### Calculation of Young's modulus and Debye temperature for crystals of space group Cmc2_1

The Young's modulus and Debye temperature of 9 crystals of space group Cmc2_1 have been calculated with PET-OMat-S, using UPET 0.3.1. The results are collected in the following table. It should be kept in mind that the mean atomic mass is given by the formula alone.

| crystal | Young's modulus (GPa) | elastic Debye temperature (K) | mean atomic mass (u) |
|---|---|---|---|
| Ag2GeTe3 | 32 | 150.06 | 112 |
| Na6ZnSe2S2 | 32 | 244.10 | 39 |
| MgCdHgO3 | 58 | 236.17 | 64 |
| Ag2SiTe3 | 34 | 161.16 | 104 |
| Al2InP3 | 104 | 418.76 | 44 |
| CsKTe3 | 14 | 107.29 | 111 |
| MgZn2Se2S | 63 | 281.84 | 58 |
| Al2InAs3 | 84 | 314.12 | 66 |
| Ag2SnTe3 | 29 | 140.62 | 120 |

Crystals with a higher Young's modulus tend to have a higher Debye temperature as well. An exception is found in Ag2SiTe3 and Na6ZnSe2S2: the Young's modulus of Ag2SiTe3 is higher (34 GPa against 32 GPa), yet its Debye temperature is lower (161.16 K against 244.10 K).

For the 4 entries that contain tellurium, the mean Young's modulus comes to 27 GPa. The other entries give a mean of 68 GPa. The Young's modulus is seen to fall at every step of the series Ag2SiTe3 34 GPa, Ag2GeTe3 32 GPa, Ag2SnTe3 29 GPa, in which a single element is replaced by the next one down its group.